### Table of band gap and ionisation energy for films with (001) faces

Calculated band gap and ionisation energy are given for 9 films with (001) faces. The calculations used LAK and were run in VASP 6.6.1. The input structures were relaxed with PBE prior to this work.

| crystal | crystal structure | film | band gap (eV) | ionisation energy (eV) |
|---|---|---|---|---|
| SnO2(001) | I4_1/amd | 15.6 Å | 0.37 | 6.7 |
| ScN(001) | rock salt | 18.0 Å | 0.48 | 3.9 |
| Ag2CO3(001) | P2_1/m | 10.0 Å | 1.49 | 6.4 |
| NiWO4(001) | P2/c | 9.9 Å | 1.98 | 7.9 |
| Si(001) | diamond | 4.1 Å, H-capped | 2.83 | 6.0 |
| LuNbO4(001) | P2_1 | 16.0 Å | 2.88 | 4.1 |
| TiO2(001) | C2/m | 19.0 Å | 3.01 | 7.3 |
| TlCl(001) | rock salt | 16.3 Å | 3.06 | 5.8 |
| KBr(001) | rock salt | 13.4 Å | 4.62 | 6.0 |

Within this set, the band gap does not follow the ionisation energy in any evident way. The ionisation energy ranges from 3.9 eV for ScN(001) to 7.9 eV for NiWO4(001).